The shear modulus and bulk modulus shown for the following 9 crystals that contain magnesium were obtained by calculation, with PBEsol as the method and VASP 6.6.1 as the code.

```
crystal         structure  shear modulus (GPa)  bulk modulus (GPa)
MgCd3Se2S2             Cm                16.26                  56
Mg2Zn2Te3Se            Pm                16.63                  44
Mg3CdTe2Se2          Pmmm                34.50                  58
MgAl2S4            spinel                35.14                  85
MgHg4Se5            I-4m2                14.17                  50
MgSb2O6           P-42_1m                79.05                 160
Mg2ZnAl3Sb3Te3         Cm                20.74                  46
MgCdSeS               R3m                38.97                  74
MgZn3Se4             P3m1                23.42                  60
```

On the whole, the bulk modulus and the shear modulus rise together: a higher bulk modulus mostly goes with a higher shear modulus. One exception is MgCd3Se2S2. Its bulk modulus of 56 GPa is higher than the 46 GPa of Mg2ZnAl3Sb3Te3, but its shear modulus, 16.26 GPa, is lower than that of Mg2ZnAl3Sb3Te3, 20.74 GPa.

Of all entries, MgHg4Se5 shows the lowest shear modulus, 14.17 GPa, while MgSb2O6 shows the highest, 79.05 GPa. On average, the shear modulus is 23.99 GPa for the 6 crystals that contain selenium, and 44.98 GPa for the rest.

The calculations do not settle whether these crystals can all be made, and some are purely hypothetical.